Band gaps, crystals of three elements

Calculated band gaps for 15 crystals of three elements. Method r2SCAN, program Quantum ESPRESSO 7.5. Structures relaxed beforehand with r2SCAN+D3(BJ). The mean atomic mass needs no calculation and is given from the formula.

```
crystal            band gap (eV)  mean atomic mass (u)
PHF2 (P2_12_12_1)          3.422                  17.5
ScHO2 (R-3m)               4.616                  19.5
MgTiO3 (P4mm)              3.539                  24.0
MgAg2F12 (P-4m2)           0.962                  31.2
MgTiS3 (P4mm)              1.192                  33.7
ZrTiCl8 (P2)               2.817                  42.3
ZrTiS4 (P-3m1)             0.516                  44.6
VMo3S8 (Pmm2)              0.000                  49.6
ReMo3S8 (P-6m2)            0.000                  60.9
Zr2PtS6 (P-31m)            1.506                  63.3
WMoS4 (P-6m2)              1.014                  68.0
VW3S8 (Pmm2)               0.000                  71.6
W3MoS8 (Imm2)              1.059                  75.3
TaWS4 (P-6m2)              0.000                  82.2
ReWS4 (Cm)                 0.000                  83.0
```

The 10 crystals that contain sulfur average 0.529 eV in band gap. The others average 3.071 eV. Where the mean atomic mass is higher, the band gap is mostly smaller. W3MoS8 vs VMo3S8: the mean atomic mass of W3MoS8 is higher (75.3 u vs 49.6 u), its band gap larger (1.059 eV vs 0.000 eV). Contrary to the trend.